### Minimum direct gap and ionisation energy of sheets that contain arsenic

Listed below are minimum direct gap and ionisation energy of 12 sheets that contain arsenic. Every value was calculated with PBE+D3(BJ) using GPAW.

```
crystal               form  minimum direct gap (eV)  ionisation energy (eV)
Cd2AsI        single layer                     0.29                    4.21
AsP               2 layers                     0.26                    4.38
As2Te3            3 layers                     0.54                    4.71
SbAsTe2Se         2 layers                     0.63                    4.73
Bi2SbAsTe5Se  single layer                     0.79                    4.98
BiAsTe2Se     single layer                     0.99                    5.08
As2Se3            4 layers                     0.71                    5.09
CaAsTe3       single layer                     0.81                    5.52
GeAsSe            2 layers                     1.73                    5.57
BiAsN2F2          2 layers                     2.30                    6.03
AsI3          single layer                     2.26                    6.14
AsPO4         single layer                     4.43                    8.67
```

The ionisation energy is highest for AsPO4 (8.67 eV) and lowest for Cd2AsI (4.21 eV). The minimum direct gap and the ionisation energy tend to rise together: a crystal whose minimum direct gap is larger usually has a higher ionisation energy. Compare Cd2AsI with AsP: Cd2AsI has the larger minimum direct gap, 0.29 eV against 0.26 eV, and still its ionisation energy (4.21 eV) is lower than that of AsP (4.38 eV).